# Lattice parameter a and density for a set of crystals of space group P2_1/m that contain chlorine

For 6 crystals of space group P2_1/m that contain chlorine I calculated the lattice parameter a and density with r2SCAN, running the calculations in VASP 6.6.1. The table lists the results. The column with the mean atomic mass comes from the formulas, not from the calculations.

```
crystal	mean atomic mass (u)	a (Å)	density (g/cm³)
Cu2H3ClO3	24	5.6448	3.64
KClO3	25	4.6355	2.41
LaCN2Cl	43	5.3399	4.44
BaCSNCl	46	5.8798	3.27
RbGeCl3	53	5.8220	2.83
CsGeCl3	62	6.0790	3.01
```

I find the largest lattice parameter a for CsGeCl3 (6.0790 Å) and the smallest lattice parameter a for KClO3 (4.6355 Å). As a rule, the mean atomic mass is higher where the lattice parameter a is larger, though not in every case. Compare Cu2H3ClO3 with KClO3. With 5.6448 Å against 4.6355 Å, Cu2H3ClO3 has a larger lattice parameter a, yet its mean atomic mass of 24 u is lower than the 25 u of KClO3.